Calculated minimum direct gap and electronic permittivity of crystals that contain zinc

We calculate the minimum direct gap and electronic permittivity of 14 crystals that contain zinc. We use PBEsol and run the calculations in Quantum ESPRESSO. The table below shows the results. Mean atomic mass is a property of the formula. It is not an output of the calculations.

| crystal | minimum direct gap (eV) | mean atomic mass (u) | electronic relative permittivity |
|---|---|---|---|
| CaZn2SeS2 (P3m1) | 1.597 | 52.32 | 5.739 |
| MgZnTe2 (P-4m2) | 1.538 | 86.22 | 7.221 |
| Mg2ZnCdSe4 (Pm) | 1.321 | 67.79 | 6.253 |
| LiZnPS4 (I-4) | 2.988 | 33.08 | 5.071 |
| LiZnAlF6 (P312) | 6.145 | 23.70 | 2.258 |
| Li2Zn3Te4 (P-43m) | 1.382 | 80.05 | 7.923 |
| ZnBeTe2 (P-4m2) | 1.931 | 82.40 | 8.311 |
| MgZnS2 (R-3m) | 2.315 | 38.45 | 5.177 |
| Mg5ZnO6 (Cmmm) | 3.840 | 23.57 | 3.571 |
| ZnHF (half-Heusler) | 1.907 | 28.46 | 5.486 |
| Mg3ZnO4 (Pmmm) | 3.456 | 25.29 | 3.689 |
| ZrZnN2 (P3m1) | 2.649 | 46.15 | 8.870 |
| CdZnS2 (P-4m2) | 1.357 | 60.48 | 6.319 |
| Zn3CdF8 (C2/m) | 3.039 | 38.38 | 2.618 |

- ZrZnN2 has the highest electronic permittivity in the table, at 8.870. LiZnAlF6 has the lowest, at 2.258.
- As a rule, a higher mean atomic mass comes with a higher electronic permittivity. The rule is a tendency, not a law.
- An exception is MgZnTe2 against ZrZnN2: MgZnTe2 has the higher mean atomic mass of the two (86.22 u against 46.15 u), yet its electronic permittivity of 7.221 is lower than that of ZrZnN2 (8.870).
- Another exception comes from Zn3CdF8 and ZnHF. The mean atomic mass of Zn3CdF8 is 38.38 u, and that of ZnHF is 28.46 u. So Zn3CdF8 has the higher mean atomic mass. Still, its electronic permittivity of 2.618 is lower than the 5.486 of ZnHF.
- Group the crystals. Those that contain tellurium (3 of them) average 7.818 in electronic permittivity. The remaining ones average 5.005.